## Survey of crystals that contain niobium with respect to density and volume per atom

The table below lists the density and volume per atom of 17 crystals that contain niobium, calculated with PBE in VASP. Unlike the other columns, the mean atomic mass is derived from the formula alone and was not calculated.

| crystal | structure | mean atomic mass (u) | density (g/cm³) | volume per atom (Å³) |
|---|---|---|---|---|
| NbH5 | F-43m | 16.3 | 5.3 | 5.14 |
| NbC2 | I4/mcm | 39.0 | 6.6 | 9.88 |
| ZrNb2N4 | P2/m | 47.6 | 6.4 | 12.31 |
| NbN2 | R-3m | 40.3 | 5.1 | 13.14 |
| Nb3C | Fm-3m | 72.7 | 8.1 | 14.84 |
| NbCuP2 | P4/mmm | 54.6 | 5.6 | 16.21 |
| Zr2NbN3 | P4/mmm | 52.9 | 5.1 | 17.25 |
| LaNbO | P4mm | 82.6 | 7.9 | 17.40 |
| Nb3W | Cu3Au type | 115.6 | 10.6 | 18.07 |
| Nb5O | F-43m | 80.1 | 7.3 | 18.32 |
| YNb2O5 | P6/mmm | 44.3 | 4.0 | 18.64 |
| Nb2SnSe | P-6m2 | 95.9 | 8.2 | 19.31 |
| NbWS4 | P-3m1 | 67.5 | 5.6 | 19.95 |
| NbTe | WC type | 110.3 | 8.4 | 21.79 |
| NbSb | wurtzite | 107.3 | 8.0 | 22.19 |
| NbPdSe3 | P6/mmm | 87.2 | 5.4 | 26.72 |
| NaHf3NbBi3 | P6mm | 159.8 | 9.1 | 29.25 |

There is a general tendency for the volume per atom to be larger in crystals with a higher mean atomic mass. The tendency does not hold for Nb3C and YNb2O5: with 72.7 u the mean atomic mass of Nb3C is higher than the 44.3 u of YNb2O5, while the volume per atom of Nb3C, 14.84 Å³, is smaller than that of YNb2O5, 18.64 Å³. Of the crystals in the table, NaHf3NbBi3 has the largest volume per atom at 29.25 Å³, and NbH5 the smallest at 5.14 Å³.

PBE usually gives volumes slightly larger than measured, and therefore densities that are slightly too low.